Crystals that contain magnesium: band gaps

Calculated band gaps (method r2SCAN+D3(BJ), code GPAW 26.7.0) are tabulated for 9 crystals that contain magnesium. All calculations start from structures previously relaxed with r2SCAN. The mean atomic mass follows directly from the composition and is not a calculated quantity.

| crystal | structure | band gap (eV) | mean atomic mass (u) |
|---|---|---|---|
| Mg2AlAuTe4 | I-42m | 1.7 | 97.9 |
| Mg2AlAgTe4 | I-42m | 2.3 | 86.7 |
| Mg3ZnSe4 | P-43m | 2.8 | 56.8 |
| MgCu2 | I4_1/amd | 0.0 | 50.5 |
| MgZn2SeS2 | P3m1 | 2.3 | 49.7 |
| MgBeSe2 | P-4m2 | 3.3 | 47.8 |
| Li2MgSnSe2S2 | Pc | 2.7 | 47.4 |
| Mg2Si2GeO8 | C2/m | 4.2 | 23.5 |
| MgH2 | rutile | 4.4 | 8.8 |

Across the table, the band gap largely falls as the mean atomic mass rises. Mg2AlAgTe4 has a higher mean atomic mass than MgCu2, 86.7 u against 50.5 u, but a larger band gap, 2.3 eV against 0.0 eV. This runs against the trend. Mg3ZnSe4 versus MgZn2SeS2 is a further counterexample: the mean atomic mass is higher for Mg3ZnSe4 (56.8 u against 49.7 u), whereas the band gap is larger for Mg3ZnSe4 (2.8 eV against 2.3 eV). MgCu2 and MgZn2SeS2 have nearly the same mean atomic mass (50.5 u and 49.7 u) but clearly different band gaps (0.0 eV and 2.3 eV). Some of the crystals exist only on paper. The calculations do not settle which can be made.